We consider 9 crystals that contain titanium. Their net spin moments per atom were computed in VASP at the SCAN level and are listed below. The structures used here come from an earlier relaxation with PBE. One column differs in kind. The mean atomic mass follows from the formula and is not a calculated result.

```
crystal	structure	net moment per atom (μB)	mean atomic mass (u)
TiCo4W	F-43m	1.07	77.9
TiBrCl	P4/nmm	0.67	54.4
HfTiCoSi2	I-4m2	0.34	68.3
TiCoGe	P31m	0.28	59.8
Ti2VWO8	Pmmm	0.19	38.2
HfTiTaO6	Imm2	0.11	55.9
NaTiSi2O6	C2/c	0.10	22.3
LuTiB2O6	R-3	0.10	34.0
TiFeO3	R3c	0.00	30.3
```

On the whole, the mean atomic mass is higher where the net spin moment per atom is larger. This is a tendency, not a law. Not every pair follows this. TiBrCl has a net spin moment per atom of 0.67 μB, and TiCoGe one of 0.28 μB. The mean atomic mass of TiBrCl is lower, however, at 54.4 u compared with 59.8 u. The 5 crystals that contain oxygen have a mean net spin moment per atom of 0.10 μB. For the others, the mean is 0.59 μB. Among these crystals, the net spin moment per atom of TiCo4W is largest, namely 1.07 μB. That of TiFeO3 is smallest, namely 0.00 μB.